Computed values of reflectance at 589 nm, onset of strong absorption, refractive index at 193 nm and extinction coefficient at 193 nm for crystals of three elements

This table contains 9 crystals of three elements together with their reflectance at 589 nm, onset of strong absorption, refractive index at 193 nm and extinction coefficient at 193 nm. None of the values were taken from elsewhere, since I calculated all of them with r2SCAN (shifted to the RS-DDH gap) in VASP.

| crystal | reflectance at 589 nm (%) | onset of absorption above 10 per μm (eV) | refractive index at 193 nm | extinction coefficient at 193 nm |
|---|---|---|---|---|
| HfPbO3 (cubic perovskite) | 17 | 4.24 | 2.62 | 1.30 |
| PbZrO3 (cubic perovskite) | 18 | 4.13 | 2.75 | 1.61 |
| PbTiO3 (cubic perovskite) | 22 | 3.65 | 2.61 | 1.83 |
| KNbO3 (R3m) | 13 | 5.13 | 2.57 | 1.38 |
| SrSnO3 (Imma) | 9 | 5.00 | 2.06 | 0.27 |
| SnPbO3 (cubic perovskite) | 15 | 4.68 | 2.07 | 1.43 |
| KTaO3 (cubic perovskite) | 13 | 4.51 | 2.28 | 1.10 |
| Mg2PN3 (Cmc2_1) | 10 | 7.02 | 2.32 | 0.00 |
| PbTiO3 (P4mm) | 17 | 4.83 | 3.00 | 1.55 |

When I compared the refractive index at 193 nm with the reflectance at 589 nm, a higher refractive index at 193 nm was most of the time linked to a higher reflectance at 589 nm. An example that breaks the pattern is PbTiO3 (P4mm) compared with PbTiO3 (cubic perovskite). Its refractive index at 193 nm (3.00) is higher than that of PbTiO3 (cubic perovskite) (2.61), and still its reflectance at 589 nm (17 %) is lower than the 22 % of PbTiO3 (cubic perovskite). A similar refractive index at 193 nm does not mean a similar reflectance at 589 nm here. SrSnO3 and SnPbO3 have refractive indices at 193 nm of 2.06 and 2.07, but reflectances at 589 nm of 9 % and 15 %.